## Calculated density of states near the Fermi level, volume per atom and density for crystals that contain cobalt

The density of states near the Fermi level, volume per atom and density of 19 crystals that contain cobalt were calculated with PBEsol, using GPAW, and are given in the table.

```
crystal       structure  DOS within 0.2 eV of the Fermi level (states/eV per atom)  volume per atom (Å³)  density (g/cm³)
Al4CoCu          P4/mmm                                                       0.49                  15.3            4.172
CoNiRuSi6          Imm2                                                       0.35                  13.4            5.315
TiCoSi            P-62m                                                       0.72                  12.6            5.917
Al4CoNi3           R-3m                                                       0.49                  11.7            6.090
CoNiO2             R-3m                                                       0.58                   8.8            7.028
AlCo2Ni            Pmmm                                                       1.23                  11.0            7.648
NbAlCoNi           Pmmm                                                       0.78                  12.9            7.650
GaCo             P6/mmm                                                       1.17                  13.8            7.717
TiCo2Ni          P4/mmm                                                       0.93                  11.2            8.298
CoNiTe2            R-3m                                                       0.87                  17.4            8.891
Co2Ag            I4/mcm                                                       0.98                  13.9            9.008
CoCu3             Fm-3m                                                       1.45                  11.2            9.223
HfCoSi     half-Heusler                                                       1.45                  15.7            9.341
HfCoSb     half-Heusler                                                       1.28                  19.8           10.046
Co2Mo       cubic Laves                                                       1.65                  11.7           10.127
CoAg3              Pmm2                                                       0.98                  15.3           10.410
CoRh               R-3m                                                       1.51                  12.3           10.893
MnCo5Pt2         I4/mmm                                                       1.26                  11.9           12.858
CoPtW2             Pmm2                                                       0.57                  14.0           18.419
```

Of all entries, HfCoSb has the largest volume per atom, 19.8 Å³, and CoNiO2 the smallest volume per atom, 8.8 Å³. Sorting by volume per atom gives no clear trend in density. Density is the mean atomic mass divided by the volume per atom. With mass in u and volume in Å³, multiplying by 1.6605 gives g/cm³. Al4CoNi3 and MnCo5Pt2 differ little in volume per atom, 11.7 Å³ against 11.9 Å³, yet clearly in density, 6.090 g/cm³ against 12.858 g/cm³.